# Computed effective hole mass, effective electron mass and band gap of crystals of two elements

For 7 crystals of two elements, we calculated the effective hole mass, effective electron mass and band gap with LDA in GPAW, and the results are collected below. For the structures, we used geometries relaxed with HSE06. Calculations with LDA generally underestimate band gaps compared with measurement.

```
crystal,structure,hole mass (mₑ),electron mass (mₑ),band gap (eV)
ZnTe,wurtzite,0.2,0.1,0.966
MgTe,wurtzite,0.4,0.2,2.248
SiC,zinc blende,0.5,0.3,1.339
SiC,P6_3mc,0.6,0.4,2.181
BeSe,NiAs type,0.4,0.4,0.344
AlN,rock salt,0.6,0.4,4.475
BeO,P4_2/mnm,1.2,0.6,7.200
```

The effective electron mass is largest for BeO and smallest for ZnTe, at 0.6 mₑ and 0.1 mₑ respectively. The effective hole mass and the effective electron mass go roughly together in this table, in that a larger effective hole mass usually comes with a larger effective electron mass. Comparing SiC (zinc blende) and BeSe shows an exception. The effective hole mass is larger for SiC (zinc blende) (0.5 mₑ) than for BeSe (0.4 mₑ). The effective electron mass, however, is smaller for SiC (zinc blende) (0.3 mₑ) than for BeSe (0.4 mₑ).